### Mean nearest-neighbour distance, density and formation energy of crystals of space group R-3m that contain nitrogen

Calculated values of mean nearest-neighbour distance, density and formation energy for 16 crystals of space group R-3m that contain nitrogen are collected in the table. The calculations used r2SCAN in VASP. Unlike the other columns, the mean atomic mass comes from the formula, not from the calculations.

| crystal | mean nearest-neighbour distance (Å) | density (g/cm³) | formation energy (eV/atom) | mean atomic mass (u) |
|---|---|---|---|---|
| Hf4NbN5 | 2.230 | 12.83 | -1.84 | 87.7 |
| TaMoCN | 2.166 | 11.67 | -0.51 | 75.7 |
| ZrWN2 | 2.213 | 11.43 | -0.92 | 75.8 |
| Hf2Cr3CN4 | 2.165 | 9.36 | -1.07 | 58.1 |
| Nb5CN4 | 2.196 | 8.14 | -1.08 | 53.3 |
| Zr4NbN5 | 2.268 | 7.44 | -1.82 | 52.8 |
| TiMoN2 | 2.116 | 7.29 | -1.12 | 43.0 |
| Ti2Nb3N5 | 2.153 | 7.20 | -1.50 | 44.4 |
| GeSnN2 | 2.299 | 7.03 | 0.57 | 54.8 |
| Ti4NbN5 | 2.126 | 6.02 | -1.82 | 35.4 |
| ZnSiN2 | 1.986 | 5.89 | -0.51 | 30.4 |
| GaAlN2 | 2.052 | 5.87 | -0.84 | 31.2 |
| YSc2InN4 | 2.302 | 5.78 | -1.56 | 43.7 |
| Ti4CN3 | 2.123 | 5.26 | -1.76 | 30.7 |
| Y3Sc4N7 | 2.322 | 5.04 | -2.08 | 38.9 |
| Sr2BrN | 2.791 | 4.54 | -1.59 | 67.3 |

The mean atomic mass and the density tend to rise together: a crystal whose mean atomic mass is higher usually has a higher density. Against the trend, the density of Sr2BrN (4.54 g/cm³) is lower than that of TiMoN2 (7.29 g/cm³), even though the mean atomic mass of Sr2BrN is higher, 67.3 u against 43.0 u. Density equals mean atomic mass divided by volume per atom. The atoms of Sr2BrN are heavier, but each takes up 24.610 Å³ against 9.791 Å³ in TiMoN2, which makes Sr2BrN the less dense of the two. At the top of the range, Hf4NbN5 reaches a density of 12.83 g/cm³. At the bottom stands Sr2BrN with 4.54 g/cm³. In the series Ti4NbN5 6.02 g/cm³, Zr4NbN5 7.44 g/cm³, Hf4NbN5 12.83 g/cm³, one element is replaced by the next one down its group each time, and the density increases at each step.